For 10 crystals that contain gallium, the table gives the band gaps, as calculated with LAK in VASP. The crystal structures were relaxed beforehand with LDA. The mean atomic mass follows directly from the formula and was not calculated.

| crystal | band gap (eV) | mean atomic mass (u) |
|---|---|---|
| GaAlSb2 (P-4m2) | 1.01 | 85.1 |
| GaInAs2 (R3m) | 0.66 | 83.6 |
| GaIn3As4 (P-43m) | 0.87 | 89.2 |
| AlGaIn2O6 (Cm) | 2.75 | 42.2 |
| Ga4InAs5 (R3m) | 1.06 | 76.8 |
| GaAl3As4 (R3m) | 2.05 | 56.3 |
| Al2GaIn3N6 (P31m) | 1.64 | 46.0 |
| GaSb3As4 (R3m) | 0.00 | 91.8 |
| AlGa3Sb4 (R3m) | 0.94 | 90.4 |
| AlGa2InSb4 (Cm) | 0.72 | 96.0 |

Range of the band gap: from 0.00 eV for GaSb3As4 to 2.75 eV for AlGaIn2O6. Crystals with a larger band gap mostly have a lower mean atomic mass. This does not hold for AlGa3Sb4 and GaInAs2. The band gap of AlGa3Sb4, 0.94 eV, exceeds the 0.66 eV of GaInAs2, but the mean atomic mass of AlGa3Sb4 is higher: 90.4 u against 83.6 u. Average band gap of the 6 crystals that contain aluminium: 1.52 eV. Of the others: 0.65 eV.